The table lists the mean nearest-neighbour distance, Debye temperature, density of states near the Fermi level and Poisson's ratio of 7 crystals of two elements. All values were calculated with r2SCAN in VASP 6.6.1.

```
crystal	structure	mean nearest-neighbour distance (Å)	elastic Debye temperature (K)	DOS within 0.2 eV of the Fermi level (states/eV per atom)	Poisson's ratio
CeSn3	Cu3Au type	3.3187	233.3	1.277	0.283
Ge7Sn	P-43m	2.4977	335.9	0.016	0.211
SiGe	NiAs type	2.6169	339.6	0.337	0.320
LaH2	fluorite	2.4513	358.8	0.301	0.259
ZrCo2	cubic Laves	2.5571	457.3	1.211	0.301
WC	rock salt	2.1857	513.0	0.515	0.300
ReO3	ReO3 type	1.8829	595.0	0.213	0.283
```

Where the Debye temperature is higher, the mean nearest-neighbour distance is mostly smaller. SiGe and Ge7Sn break the tendency. With 339.6 K, the Debye temperature of SiGe is higher than the 335.9 K of Ge7Sn. Its mean nearest-neighbour distance, 2.6169 Å, is larger than the 2.4977 Å of Ge7Sn.